# Values of Fermi velocities for a set of crystals of space group P6_3/mmc

This table holds calculated Fermi velocities for 7 crystals of space group P6_3/mmc. The calculations were done in Quantum ESPRESSO at the r2SCAN level. Keep in mind where the structures come from. They were relaxed earlier with PBEsol. Unlike the other columns, the mean atomic mass needs no calculation. The formula gives it.

```
crystal  mean Fermi velocity (×10⁵ m/s)  mean atomic mass (u)
OsSi                               2.68                 109.2
TaC                                6.50                  96.5
Cu                                10.57                  63.5
NbP                                4.53                  61.9
CoSi                               3.71                  43.5
FeSi                               4.17                  42.0
CrP                                5.83                  41.5
```

In this table, knowing the mean atomic mass of a crystal tells you little about its Fermi velocity. The two are not clearly linked. Now group the crystals. Take the 3 that contain silicon. Their Fermi velocity averages 3.52 ×10⁵ m/s. For the rest, the average is 6.86 ×10⁵ m/s.